Calculated electronic permittivity, static permittivity and effective electron mass of crystals of space group F-43m

For 14 crystals of space group F-43m we computed the electronic permittivity, static permittivity and effective electron mass at the PBEsol level in Quantum ESPRESSO. The results are given in the following table.

```
crystal      electronic relative permittivity  static relative permittivity  electron mass (mₑ)
SiGeO4                                    2.2                           4.4                0.49
HfSiO4                                    2.2                           3.8                0.65
CsKB6H6                                   2.9                           6.4                0.86
CsRbSnCl6                                 3.0                           7.4                0.51
CsRbLiInCl6                               3.2                          12.8                0.48
CsRbPtCl6                                 3.3                           6.3                0.76
Mg4SiPbO8                                 4.0                          11.5                0.24
MgZnAl4S8                                 6.1                          10.8                0.41
HfSi5N8                                   6.2                          14.9                0.49
TiSi5N8                                   6.6                          15.3                1.42
Si4GePbN8                                 6.7                          14.5                0.20
MgZnAl4Se8                                7.7                          12.5                0.19
MgZrInIr                                 20.3                          36.8                1.05
LiTiAlPd                                 23.7                          32.2                2.14
```

Of all the crystals listed, LiTiAlPd has the largest effective electron mass at 2.14 mₑ, while MgZnAl4Se8 has the smallest at 0.19 mₑ. For this set of crystals, knowing the static permittivity tells us little about the effective electron mass.